Calculated density and formation energy are given here for 18 crystals that contain zirconium. The method is PET-MAD-S 1.6, and the program is UPET 0.3.1.

```
crystal              density (g/cm³)  formation energy (eV/atom)
ZrCdCu2Te4 (Aem2)               5.77                     -0.4035
ZrHfCN (R3m)                    9.94                     -1.5999
ZrTi2Ta2N5 (R3m)                9.75                     -1.5811
Zr3Hf2Ti3Si8 (Pmm2)             6.15                     -0.5153
ZrRuSi (Pnma)                   7.59                     -0.9864
ZrTa7Si8 (Pmmm)                10.26                     -0.2389
ZrTiSi2Ge2 (C2)                 5.80                     -0.4506
ZrMoCS (P-6m2)                  6.83                     -0.9181
ZrPb (Pnma)                    10.06                     -0.1691
ZrHf2Nb2N5 (Imm2)              10.21                     -1.6312
ZrSi3 (I4/mmm)                  4.74                     -0.1885
Zr2MoCN2 (P3m1)                 7.54                     -1.2433
ZrTiV2Si4 (Pmmm)                5.08                     -0.3482
Zr2CS (P6_3/mmc)                6.05                     -1.5953
ZrTaWC3 (P-3m1)                11.94                     -0.5613
ZrTiSi2 (Pmn2_1)                4.98                     -0.8783
Zr3Ga2 (P4/mbm)                 6.86                     -0.6228
Zr2Ta2Si3Ge (Pm)                8.42                     -0.4019
```

No clear link between the formation energy and the density appears in these data. Averaged over the 4 crystals that contain nitrogen, the formation energy is -1.5139 eV/atom. Averaged over the others, it is -0.5913 eV/atom.